# Computed band gaps for a set of crystals that contain oxygen

For 8 crystals that contain oxygen, the band gaps are given in the following table. The values were obtained from calculations with LDA+U in VASP. Before these calculations, the crystal structures had been relaxed with PBE. Unlike the other values, the mean atomic mass is not a calculated result. It is taken from the formula.

| crystal | band gap (eV) | mean atomic mass (u) |
|---|---|---|
| La2Hf2O7 (Fd-3m) | 4.177 | 68 |
| SrCd3O4 (Pm-3m) | 0.000 | 61 |
| Nd2MnO4 (I4/mmm) | 0.000 | 58 |
| Rh2O3 (R-3c) | 0.485 | 51 |
| Ga2O3 (R-3c) | 2.351 | 37 |
| V2O3 (R-3c) | 0.000 | 30 |
| NaCoO2 (R-3m) | 2.461 | 28 |
| VO2 (rutile) | 0.000 | 28 |

From these values, no clear connection between band gap and mean atomic mass can be drawn.